The table below lists the mean nearest-neighbour distance, transverse speed of sound, shear modulus and Poisson's ratio of 16 crystals that contain vanadium, all calculated with r2SCAN in the unnamed code.

```
crystal            mean nearest-neighbour distance (Å)  transverse speed of sound (km/s)  shear modulus (GPa)  Poisson's ratio
V7Co (I4/mmm)                                   2.5313                              3.02                   62            0.364
VWGe (I4mm)                                     2.6595                              2.60                   80            0.338
VAg3 (P4/mmm)                                   2.8379                              2.03                   38            0.338
V2W (cubic Laves)                               2.6030                              2.99                  101            0.322
V3Rh5 (Amm2)                                    2.6159                              3.31                  113            0.310
Nb2VNi (Ama2)                                   2.5208                              3.23                   85            0.310
Nb3V3CoRh (R3)                                  2.4958                              3.37                   95            0.307
VN (rock salt)                                  2.0491                              5.30                  176            0.278
TaVN (P4/nmm)                                   2.1311                              3.66                  158            0.274
VWB4 (Pmma)                                     1.9303                              4.53                  190            0.250
K2TaVO6 (Fm-3m)                                 2.0743                              4.68                  125            0.242
Ta5V3N8 (Amm2)                                  2.1412                              4.29                  226            0.233
Ca3VO4 (Pm-3m)                                  2.3353                              4.83                   89            0.221
Ta2VB6 (R-3m)                                   1.9567                              4.71                  224            0.205
TaVB4 (Pmma)                                    1.9411                              5.05                  228            0.199
TaV2B6 (R-3m)                                   1.9363                              5.52                  236            0.187
```

As a rule, a higher transverse speed of sound goes along with a lower Poisson's ratio in this table, though it doesn't hold for every pair. A case that breaks the pattern is VN. Its transverse speed of sound is higher than that of Ta5V3N8 (5.30 km/s vs. 4.29 km/s), and still its Poisson's ratio is higher, 0.278 against 0.233 for Ta5V3N8. Averaged over the 4 crystals that contain boron, the transverse speed of sound is 4.95 km/s, compared with 3.61 km/s for the others.